Crystals of three elements and their Debye temperature, bulk modulus and effective electron mass

The Debye temperature, bulk modulus and effective electron mass in this table came from HSE06 calculations run in the unnamed code, one for each of the 9 crystals of three elements.

```
crystal,elastic Debye temperature (K),bulk modulus (GPa),electron mass (mₑ)
MgHgTe2 (I-42d),161,39,0.12
MgZnS2 (P3m1),352,66,0.22
AgAsN2 (I-42d),412,147,0.23
CaGeO3 (cubic perovskite),774,206,0.24
LiGaSe2 (I-42d),253,39,0.26
Al4GaN5 (R-3m),1082,275,0.41
CuBiO2 (R-3m),238,109,0.43
MgAs2O6 (C2/m),437,53,0.44
CaSiF6 (Fm-3m),455,66,0.63
```

Averaged over the 3 crystals that contain magnesium, the bulk modulus came to 53 GPa, and over the rest to 140 GPa. There was a rough trend: a higher bulk modulus tended to come with a higher Debye temperature. Take CuBiO2 and MgAs2O6. CuBiO2 had a higher bulk modulus (109 GPa vs. 53 GPa) but a lower Debye temperature (238 K vs. 437 K), which went against the trend. Likewise, when we put AgAsN2 next to CaSiF6, AgAsN2 had the higher bulk modulus at 147 GPa compared with 66 GPa, but for Debye temperature it was the other way round from what the trend suggested, with 412 K for AgAsN2 being lower than 455 K for CaSiF6.